### Calculated work function, mean nearest-neighbour distance and ionisation energy of single layers

This table holds calculated work function, mean nearest-neighbour distance and ionisation energy for 6 single layers. The calculations were done in GPAW at the PBE+D3(BJ) level.

```
crystal  work function (eV)  mean nearest-neighbour distance (Å)  ionisation energy (eV)
NbWS4                 5.871                                 2.42                    5.83
TaWS4                 5.802                                 2.43                    5.77
TiS2                  5.722                                 2.42                    6.77
HfTeS                 4.886                                 2.67                    5.24
MoTeSe                4.640                                 2.60                    4.98
WMoTe4                4.433                                 2.73                    4.75
```

The largest work function in the table belongs to NbWS4, at 5.871 eV. The smallest belongs to WMoTe4, at 4.433 eV. Crystals with a larger work function mostly have a smaller mean nearest-neighbour distance. Compare TaWS4 with TiS2. The work function of TaWS4 is larger (5.802 eV against 5.722 eV), while its mean nearest-neighbour distance is larger (2.43 Å against 2.42 Å), contrary to the tendency.